Calculated Young's modulus, mean nearest-neighbour distance and transverse speed of sound for crystals of space group Cmmm that contain oxygen

Each of the 16 crystals of space group Cmmm that contain oxygen in the table has its Young's modulus, mean nearest-neighbour distance and transverse speed of sound listed, as calculated with SevenNet-l3i5 in SevenNet 0.13.0.

| crystal | Young's modulus (GPa) | mean nearest-neighbour distance (Å) | transverse speed of sound (km/s) |
|---|---|---|---|
| Mg2ZnSnO4 | 93.5 | 2.2116 | 2.5 |
| BaSr2Ru3O9 | 164.4 | 2.1565 | 3.1 |
| YTaO4 | 190.0 | 2.0403 | 3.3 |
| Ba2SrNb3O9 | 193.9 | 2.2322 | 3.5 |
| Mg3ZnO4 | 211.3 | 2.1256 | 4.4 |
| Y3TaO7 | 213.2 | 2.1108 | 3.7 |
| RuGeO4 | 227.1 | 1.9359 | 3.7 |
| ScTaO4 | 228.8 | 2.0144 | 3.7 |
| Ba3HfSn2O9 | 229.6 | 2.2625 | 3.6 |
| ZrHf2SnO8 | 232.1 | 2.0979 | 3.4 |
| BaSrHf2O6 | 232.9 | 2.2365 | 3.5 |
| NaLiTa2O6 | 241.6 | 2.0868 | 3.8 |
| W2MoO9 | 243.4 | 1.9278 | 4.3 |
| NbAlO4 | 265.1 | 1.9554 | 4.7 |
| ZrSiO4 | 310.1 | 1.8687 | 5.0 |
| SiGeO4 | 382.2 | 1.8177 | 5.5 |

- No crystal here exceeds the mean nearest-neighbour distance of Ba3HfSn2O9, which is 2.2625 Å, and none falls below that of SiGeO4, which is 1.8177 Å.
- There is a tendency for the mean nearest-neighbour distance to be smaller in crystals whose transverse speed of sound is higher.
- The tendency does not hold for Mg3ZnO4 and YTaO4. The transverse speed of sound of Mg3ZnO4 is higher, at 4.4 km/s against 3.3 km/s, but its mean nearest-neighbour distance is larger: 2.1256 Å against 2.0403 Å.
- The same happens for Ba3HfSn2O9 and BaSr2Ru3O9. Although Ba3HfSn2O9 has the higher transverse speed of sound of the two (3.6 km/s for Ba3HfSn2O9, 3.1 km/s for BaSr2Ru3O9), its mean nearest-neighbour distance is larger, with 2.2625 Å against 2.1565 Å for BaSr2Ru3O9.

These results do not show that each crystal can be made. Some of them exist only on paper.